Band gap and volume per atom of crystals that contain magnesium from calculation

Calculations with PBE+D3(BJ) in VASP 6.6.1 supplied the band gap and volume per atom shown here for 19 crystals that contain magnesium.

| crystal | band gap (eV) | volume per atom (Å³) |
|---|---|---|
| Mg2SbSe2 (P6_3/mmc) | 0.000 | 24.07 |
| Mg2NbTe2 (P6_3/mmc) | 0.000 | 23.63 |
| Mg3SbP (Cmme) | 0.000 | 23.72 |
| Mg2AsBr (P3m1) | 0.000 | 25.92 |
| Mg2BiSbN4 (I-4m2) | 0.000 | 12.34 |
| MgCuPCl (R3m) | 0.000 | 18.80 |
| MgSn2O3 (C2/m) | 0.715 | 17.25 |
| MgCdO2 (P-4m2) | 1.072 | 14.06 |
| MgSn2O3 (P2_1/m) | 1.264 | 17.08 |
| Mg2ZnSi3N6 (Cm) | 1.299 | 10.66 |
| MgZnSn2O4 (P4/nmm) | 1.374 | 14.64 |
| MgZnO2 (Pmma) | 1.547 | 11.31 |
| Mg2TeS (P3m1) | 1.559 | 27.11 |
| MgSnO2 (P2_1/m) | 1.689 | 15.71 |
| Mg3Bi2S2Cl8 (C2/m) | 1.937 | 24.20 |
| Mg3SeS2 (P-3m1) | 2.021 | 17.99 |
| Mg2ZrGeO6 (Pmm2) | 2.474 | 12.87 |
| MgZnBr4 (C2/m) | 3.334 | 25.79 |
| MgS (zinc blende) | 3.562 | 22.22 |

- In this set, knowing the band gap of a crystal says little about its volume per atom.
- For MgZnO2 and Mg2TeS, the band gap hardly differs (1.547 eV against 1.559 eV), while the volume per atom does (11.31 Å³ against 27.11 Å³).
- The 7 crystals that contain oxygen have a mean volume per atom of 14.70 Å³, the others one of 21.37 Å³.
- Mg2TeS has the largest volume per atom in the table, at 27.11 Å³, and Mg2ZnSi3N6 the smallest, at 10.66 Å³.